The table below lists 15 crystals of three elements with their elastic constant C13, elastic constant C12 and elastic constant C11. All of these values come from PBE calculations run in ABINIT.

```
crystal            C13 (GPa)  C12 (GPa)  C11 (GPa)
Al5GaN6 (P31m)            93     124.12     365.11
ScInN2 (R-3m)             88     102.12     354.58
Al2PN (P3m1)              62      73.05     182.72
MgGeN2 (P3m1)             60      88.34     235.51
Al4AsP3 (P-4m2)           58      30.07     148.03
ZnBeS2 (P-4m2)            50       8.76     128.19
Ag2ClF (P4/mmm)           40      41.29      51.66
Zn3Te2S (I-4m2)           39      24.36      91.82
BaMgS2 (R-3m)             36      44.71      75.72
Li2ClF (P4/mmm)           27       7.27      83.13
NaLiS2 (P6_3/mmc)         13      23.20      54.85
Na3I2Cl (P-3m1)           12      11.70      28.69
K5AuSb2 (R-3m)             5      14.45      30.95
Cs2IBr (P4/mmm)            5       4.25      23.81
K2IBr (P4/mmm)             3       2.31      34.62
```

Of all the crystals here, Al5GaN6 has the highest elastic constant C12, at 124.12 GPa, and K2IBr has the lowest, at 2.31 GPa. In general, a higher elastic constant C13 comes with a higher elastic constant C12 in this table, with some exceptions. ZnBeS2 and BaMgS2 go against the trend. ZnBeS2 has the higher elastic constant C13 of the two (50 GPa versus 36 GPa), but its elastic constant C12 of 8.76 GPa is lower than the 44.71 GPa we get for BaMgS2. Look also at Li2ClF and K5AuSb2. Here Li2ClF has the higher elastic constant C13, 27 GPa against 5 GPa, while its elastic constant C12, at 7.27 GPa, is lower than that of K5AuSb2, which is 14.45 GPa. Averaged over the 4 crystals that contain nitrogen, the elastic constant C12 is 96.91 GPa. Over the remaining crystals it is 19.31 GPa.